### Computed electron affinity, ionisation energy and band gap of films with (11-20) faces

The table lists electron affinity, ionisation energy and band gap for 15 films with (11-20) faces, calculated at the r2SCAN level with VASP 6.6.1. Structures used here come from an earlier relaxation with PBE.

| crystal | crystal structure | film | electron affinity (eV) | ionisation energy (eV) | band gap (eV) |
|---|---|---|---|---|---|
| Al2O3(11-20) | R3m | 10.6 Å | 3.1 | 7.0 | 4.0 |
| KCaCO3F(11-20) | P-6m2 | 12.9 Å | 1.4 | 6.1 | 4.6 |
| MgZn2HgO4(11-20) | P3m1 | 6.7 Å | 4.7 | 5.9 | 1.3 |
| AlGa2In2P5(11-20) | R3m | 4.0 Å | 3.6 | 5.9 | 2.2 |
| MgZnO2(11-20) | R3m | 9.8 Å | 3.5 | 5.8 | 2.3 |
| AlInP2(11-20) | R3m | 6.1 Å | 4.8 | 5.7 | 0.9 |
| AlIn4As4P(11-20) | R3m | 8.6 Å | 4.0 | 5.3 | 1.4 |
| In5As3P2(11-20) | R3m | 6.5 Å | 4.4 | 5.3 | 0.8 |
| Si2Ge3Sn(11-20) | P3m1 | 4.1 Å, H-capped | 3.0 | 5.2 | 2.2 |
| NaBiTe2(11-20) | R-3m | 9.0 Å | 3.6 | 5.1 | 1.4 |
| Al2Ga2BiSb2As(11-20) | – | 9 Å, As at the surface | 4.0 | 4.9 | 0.9 |
| Sb(11-20) | R-3m | 6.6 Å | 4.4 | 4.8 | 0.4 |
| NaCrSe2(11-20) | R-3m | 7.6 Å | 4.2 | 4.6 | 0.4 |
| K2HCl(11-20) | R-3m | 6.4 Å | 0.6 | 4.0 | 3.4 |
| CaGa2As2(11-20) | R-3m | 8.1 Å | 3.4 | 3.9 | 0.5 |

A larger electron affinity generally goes with a smaller band gap across these crystals. AlIn4As4P(11-20) and CaGa2As2(11-20) go against this tendency: AlIn4As4P(11-20) has the larger electron affinity (4.0 eV against 3.4 eV), yet its band gap is larger (1.4 eV against 0.5 eV).